### Calculated surface energy and mean nearest-neighbour distance for films with (100) faces that contain palladium

This table records the calculated surface energy and mean nearest-neighbour distance for 9 films with (100) faces that contain palladium. All calculations were done with MACE-MPA-0 in MACE 0.3.16.

```
crystal        crystal structure    film  surface energy (J/m²)  mean nearest-neighbour distance (Å)
KLaPdO3(100)                C2/m   6.5 Å                    0.5                                 2.28
CoPdSi2(100)                P2_1  13.9 Å                    1.1                                 2.37
Co6Pd(100)                  C2/m  11.8 Å                    2.5                                 2.41
NiPdGe(100)               P4/nmm   5.5 Å                    1.4                                 2.43
PdSe2(100)                  Pa-3   6.2 Å                    0.2                                 2.45
PdGe(100)                   Pnma  11.7 Å                    1.3                                 2.53
NiPd(100)                   C2/m   8.7 Å                    1.6                                 2.53
CaPd2As2(100)             I4/mmm   6.4 Å                    0.7                                 2.62
PdSn(100)                   Pnma   9.3 Å                    1.1                                 2.71
```

The surface energy ranged from 0.2 J/m² for PdSe2(100) to 2.5 J/m² for Co6Pd(100), so these two crystals had the lowest and the highest surface energy in the set. The values did not reveal any clear link between the mean nearest-neighbour distance and the surface energy.